# How crystals that contain tin compare in mean nearest-neighbour distance and maximum zone-centre phonon frequency without LO shift

For 15 crystals that contain tin, the mean nearest-neighbour distance and maximum zone-centre phonon frequency without LO shift were calculated with PET-MAD-S 1.6 in UPET 0.3.1, and the table gathers the results.

```
crystal                mean nearest-neighbour distance (Å)  max. phonon at Γ, no LO shift (cm⁻¹)
Nb2GeSnO8 (Cmm2)                                    1.9779                                   818
Hf2GeSnC2 (Imm2)                                    2.2561                                   667
Sc3SnB (Pm-3m)                                      2.5148                                   498
Si3Ge9Sn4 (P3m1)                                    2.5003                                   444
ZnSn2Pb3S6 (P4mm)                                   2.6485                                   338
Cu4AgSn (F-43m)                                     2.6096                                   308
Rb2SnI4BrCl (I4mm)                                  2.9878                                   269
Mg2CuSn (F-43m)                                     2.9087                                   264
YSnSbS4 (I-4m2)                                     2.7271                                   263
ZrNiSn (half-Heusler)                               2.6477                                   220
LaYPt4Sn4 (P4mm)                                    2.7800                                   216
CuAgSn (R-3m)                                       2.6100                                   195
SrSn3 (Cu3Au type)                                  3.4315                                   146
InAgSn (R3m)                                        2.9789                                   114
AuSn2 (fluorite)                                    2.9193                                   111
```

Where the maximum zone-centre phonon frequency without LO shift is higher, the mean nearest-neighbour distance is usually smaller. Rb2SnI4BrCl and CuAgSn do not fit the pattern. The maximum zone-centre phonon frequency without LO shift of Rb2SnI4BrCl, 269 cm⁻¹, is higher than that of CuAgSn, 195 cm⁻¹, but its mean nearest-neighbour distance is larger: 2.9878 Å versus 2.6100 Å. Across the table, mean nearest-neighbour distances run from 1.9779 Å for Nb2GeSnO8 to 3.4315 Å for SrSn3.